# Densities of states near the Fermi level: calculated values for crystals that contain gold

The table lists the densities of states near the Fermi level of 13 crystals that contain gold, calculated with PBEsol+SOC in FLEUR. Structural relaxation preceded the calculations and was done with PBEsol. The mean atomic mass follows from the formula of each crystal and therefore does not depend on the calculations.

\begin{tabular}{lrrr}
\hline
crystal & structure & DOS within 0.2 eV of the Fermi level (states/eV per atom) & mean atomic mass (u) \\
\hline
LuYAuOs & F-43m & 0.51 & 163 \\
InAu3 & Cu3Au type & 0.32 & 176 \\
InAg2Au & P-3m1 & 0.30 & 132 \\
InAu3 & P-6m2 & 0.26 & 176 \\
Al2Au & antifluorite & 0.29 & 84 \\
Ag2AuSn & P-3m1 & 0.30 & 133 \\
InAu3 & P-3m1 & 0.36 & 176 \\
LiAu & CsCl type & 0.22 & 102 \\
ZnAu3 & Cu3Au type & 0.33 & 164 \\
AuPt & P4/mmm & 0.73 & 196 \\
Au3Pb & Cu3Au type & 0.34 & 200 \\
CdAg2Au & P-3m1 & 0.29 & 131 \\
Ag2AuSb & P-3m1 & 0.33 & 134 \\
\hline
\end{tabular}

With some exceptions, the crystals with higher mean atomic masses are also those with higher densities of states near the Fermi level. The tendency does not hold for InAu3 (P-6m2) and Ag2AuSb. The mean atomic mass of InAu3 (P-6m2), 176 u, is higher than that of Ag2AuSb, 134 u, but its density of states near the Fermi level, 0.26 states/eV per atom, is lower than the 0.33 states/eV per atom of Ag2AuSb. The tendency is also broken by InAu3 (Cu3Au type) and LuYAuOs. Although the mean atomic mass of InAu3 (Cu3Au type) is higher, at 176 u against 163 u, its density of states near the Fermi level of 0.32 states/eV per atom is lower than the 0.51 states/eV per atom of LuYAuOs.